For 17 crystals that contain phosphorus, the table gives minimum direct gaps. The values come from SCAN calculations that I run in VASP. These values use structures that I first relax with PBEsol. The mean atomic mass is taken from the formula, not from the calculations.

```
crystal       structure  mean atomic mass (u)  minimum direct gap (eV)
In4As3P           P-43m                    89                     0.17
GaIn2As2P          Imm2                    80                     0.34
In2AsP             P3m1                    84                     0.43
In2AsP            I-42d                    84                     0.47
GaInAsP            Pmm2                    73                     0.60
Al2SbP             P3m1                    52                     0.63
Ga2InBP4             Pm                    49                     0.67
Rb2Ti2Ag2PN3       Fmm2                    56                     0.70
AlIn3As2P2           Cm                    73                     0.99
Al2GaIn3P6         P3m1                    54                     1.14
Ga5InP6            P3m1                    54                     1.21
Al2Ga2InP5          R3m                    46                     1.54
Al3InAs3P            Pm                    56                     1.63
B3P2N            Cmc2_1                    18                     2.17
Al5AsP4             I-4                    33                     2.28
Al2AsP              R3m                    40                     2.59
ZnAgPS4             I-4                    47                     2.73
```

I see a tendency for the minimum direct gap to be smaller in crystals whose mean atomic mass is higher. Against this tendency, Al3InAs3P has a higher mean atomic mass than Ga2InBP4 (56 u against 49 u) and yet a larger minimum direct gap (1.63 eV against 0.67 eV). The minimum direct gap ranges from 0.17 eV for In4As3P up to 2.73 eV for ZnAgPS4. The mean minimum direct gap is 0.84 eV among the crystals that contain indium (there are 11) and 1.85 eV among the others.